### Crystals of two elements: minimum direct gaps from calculation

For 11 crystals of two elements, the minimum direct gaps were calculated with MVS in VASP, and the table gathers the results. The atomic positions and cell shapes were taken from r2SCAN+D3(BJ) relaxations done beforehand. Unlike the other columns, the mean atomic mass comes straight from the formula rather than from the calculations.

```
crystal    structure  mean atomic mass (u)  minimum direct gap (eV)
Te2C            Pnma                 89.07                    1.345
Se2C            Pnma                 56.65                    2.797
BeSe        wurtzite                 43.99                    5.222
BeSe       NiAs type                 43.99                    3.792
BeSe           P-3m1                 43.99                    5.178
BeSe     zinc blende                 43.99                    6.003
TiS2       CdI2 type                 37.33                    0.687
CS2             Pnma                 25.38                    3.562
CO2             Pnma                 14.67                    7.994
H5C7            P2_1                  7.43                    3.172
HC              Pbca                  6.51                    5.097
```

Set against each other, the minimum direct gaps and mean atomic masses of these crystals scatter without a clear pattern. The largest minimum direct gap in the table belongs to CO2, at 7.994 eV, and the smallest minimum direct gap to TiS2, at 0.687 eV. Compare BeSe (P-3m1) and HC: nearly equal in minimum direct gap (5.178 eV and 5.097 eV), they differ clearly in mean atomic mass (43.99 u and 6.51 u).